Mean nearest-neighbour distance and band gap of crystals of space group P-4m2 that contain arsenic

The table below covers 6 crystals of space group P-4m2 that contain arsenic. The mean nearest-neighbour distance and band gap in it were calculated with AM05, using VASP 6.6.1.

| crystal | mean nearest-neighbour distance (Å) | band gap (eV) |
|---|---|---|
| Ga2SbAs | 2.53 | 0.00 |
| GaInAs2 | 2.52 | 0.00 |
| V2Fe2BiAs | 2.43 | 0.20 |
| Al2AsP | 2.40 | 1.18 |
| Ga2AsP | 2.39 | 1.09 |
| B2SbAs | 2.14 | 0.77 |

Now compare band gap with mean nearest-neighbour distance: crystals with a larger band gap mostly have a smaller mean nearest-neighbour distance. If you compare Al2AsP with B2SbAs, it goes against the trend. Al2AsP has the larger band gap (1.18 eV against 0.77 eV), and still its mean nearest-neighbour distance (2.40 Å) is larger than that of B2SbAs (2.14 Å).